### Exercise: electron affinity, minimum direct gap and surface energy of films that contain calcium

Each row of the table is one of 6 films that contain calcium. The columns give electron affinity, minimum direct gap and surface energy, calculated with LDA and the program CP2K 2026.2.

| crystal | crystal structure | film | electron affinity (eV) | minimum direct gap (eV) | surface energy (J/m²) |
|---|---|---|---|---|---|
| CaCl2(110) | fluorite | 9.4 Å | 2.04 | 4.42 | 0.4 |
| CaSO4(100) | Cmcm | 10.5 Å | 2.05 | 5.76 | 0.4 |
| CaMoO4(001) | I4_1/a | 11.1 Å | 4.42 | 3.26 | 0.7 |
| Ca2IN(11-20) | R-3m | 7.5 Å | 2.26 | 1.40 | 0.7 |
| Ca2ZnN2(100) | I4/mmm | 3.6 Å | 1.39 | 0.60 | 1.1 |
| CaSnO3(10-11) | R-3 | 18.2 Å | 2.96 | 2.31 | 1.6 |

Compare any two crystals in the table. In most cases, the one with the higher surface energy has the smaller minimum direct gap. An exception to the trend: CaSnO3(10-11) has a higher surface energy than Ca2IN(11-20) (1.6 J/m² against 0.7 J/m²), but a larger minimum direct gap (2.31 eV against 1.40 eV).